Data on films with (111) faces: maximum atomic spin moment and density of states near the Fermi level

Each of the 9 films with (111) faces below appears with its maximum atomic spin moment and density of states near the Fermi level, computed with WC in FLEUR MaX-R8.1. Geometries come from an earlier relaxation with PBEsol.

| crystal | crystal structure | film | max. spin moment of an atom (μB) | DOS within 0.2 eV of the Fermi level (states/eV per atom) |
|---|---|---|---|---|
| FeNi3(111) | Cu3Au type | 8.1 Å | 2.9 | 0.830 |
| Fe(111) | bcc | 4.0 Å | 2.7 | 1.318 |
| Fe3Ni(111) | Cu3Au type | 4.0 Å | 2.7 | 1.159 |
| Fe3Ge(111) | Cu3Au type | 8.3 Å | 2.3 | 0.698 |
| Mn3Ge(111) | Cu3Au type | 8.3 Å | 2.0 | 1.317 |
| Co(111) | fcc | 14.0 Å | 1.8 | 1.084 |
| Mo3Se2O4(111) | – | 8 Å, Se at the surface | 1.2 | 0.543 |
| Ni(111) | fcc | 4.0 Å | 0.8 | 1.841 |
| GaNi3(111) | Cu3Au type | 8.1 Å | 0.3 | 0.991 |

For maximum atomic spin moment, the extremes are FeNi3(111) with 2.9 μB and GaNi3(111) with 0.3 μB. The density of states near the Fermi level and the maximum atomic spin moment show no clear relation in this table. The 4 crystals that contain iron have a mean maximum atomic spin moment of 2.6 μB, while the others average 1.2 μB.